# Crystals of four elements: volume per atom, formation energy and density

Listed below are 7 crystals of four elements together with their volume per atom, formation energy and density, each obtained from a PBE+D3(BJ) calculation in CP2K.

```json
[
  {"crystal": "MgCdGe2As4 (P222_1)", "volume per atom (Å³)": 25.14, "formation energy (eV/atom)": -0.12, "density (g/cm³)": 4.802},
  {"crystal": "Sr2Ag2PbAs (P-6m2)", "volume per atom (Å³)": 27.52, "formation energy (eV/atom)": -0.50, "density (g/cm³)": 6.769},
  {"crystal": "Zn5TeSe2S2 (I-4m2)", "volume per atom (Å³)": 22.53, "formation energy (eV/atom)": -0.71, "density (g/cm³)": 4.986},
  {"crystal": "SrCa3Zn2N4 (Amm2)", "volume per atom (Å³)": 16.64, "formation energy (eV/atom)": -0.75, "density (g/cm³)": 3.938},
  {"crystal": "AlGaCO (Pm)", "volume per atom (Å³)": 12.05, "formation energy (eV/atom)": -0.81, "density (g/cm³)": 4.296},
  {"crystal": "NaLuBiI (P4/mmm)", "volume per atom (Å³)": 30.11, "formation energy (eV/atom)": -1.00, "density (g/cm³)": 7.360},
  {"crystal": "Li6BrClO2 (P4/mmm)", "volume per atom (Å³)": 11.52, "formation energy (eV/atom)": -1.94, "density (g/cm³)": 2.725}
]
```

The density ranges from 2.725 g/cm³ for Li6BrClO2 up to 7.360 g/cm³ for NaLuBiI. Crystals with a higher density tend, on the whole, to have a larger volume per atom as well. An exception is Zn5TeSe2S2 compared with MgCdGe2As4: although the density of Zn5TeSe2S2 is higher (4.986 g/cm³ against 4.802 g/cm³), its volume per atom is smaller (22.53 Å³ against 25.14 Å³). To obtain density in g/cm³, the mean atomic mass in u is divided by the volume per atom in Å³ and the quotient multiplied by 1.6605.